### How crystals of space group Immm that contain iridium differ in lattice parameter b, mean nearest-neighbour distance and lattice parameter c

Here are 7 crystals of space group Immm that contain iridium, with their lattice parameter b, mean nearest-neighbour distance and lattice parameter c as calculated with LDA using SIESTA.

| crystal | b (Å) | mean nearest-neighbour distance (Å) | c (Å) |
|---|---|---|---|
| Rh2Ir | 3.77 | 2.649 | 8.001 |
| NiIr2 | 3.65 | 2.580 | 7.773 |
| NiIr2Si6 | 5.58 | 2.361 | 11.805 |
| IrP4 | 4.76 | 2.351 | 9.554 |
| CoIr2Si6 | 5.72 | 2.329 | 11.578 |
| Co2IrSi6 | 5.53 | 2.309 | 11.350 |
| Sc3IrC4 | 4.40 | 1.870 | 12.014 |

- As a rule, the mean nearest-neighbour distance falls as the lattice parameter c rises in this table.
- NiIr2Si6 and Co2IrSi6 go against this tendency. NiIr2Si6 has the larger lattice parameter c (11.805 Å against 11.350 Å), yet its mean nearest-neighbour distance is larger than that of Co2IrSi6: 2.361 Å compared with 2.309 Å.
- For lattice parameter c, the 3 crystals that contain silicon average 11.578 Å, against 9.335 Å for the others.